## Computed band gap, density and lattice parameter a in crystals of space group F-43m that contain chlorine

For this exercise I calculated the band gap, density and lattice parameter a of 8 crystals of space group F-43m that contain chlorine with r2SCAN, running GPAW, and collected the results in the table below. Only the mean atomic mass is not a calculated result here. The formula determines it.

```
crystal     mean atomic mass (u)  band gap (eV)  density (g/cm³)  a (Å)
NaClO4                     20.41            5.3              2.1   7.29
TlClO4                     50.64            5.3              4.6   7.58
CsClO4                     38.73            6.4              3.2   7.88
RbKTiCl6                   42.79            2.4              2.7   9.88
CsRbPdCl6                  59.72            1.5              3.5  10.10
CsKInAgCl6                 60.74            1.6              3.5  10.44
CsNaYTlCl6                 66.19            4.8              3.7  10.63
CsRbNaYCl6                 54.30            5.7              3.0  10.68
```

On the whole, mean atomic mass rises with lattice parameter a in this table, though not in every case. Not every pair fits. The mean atomic mass of CsRbNaYCl6 is lower than that of CsKInAgCl6 (54.30 u against 60.74 u), although the lattice parameter a of CsRbNaYCl6 is larger (10.68 Å against 10.44 Å).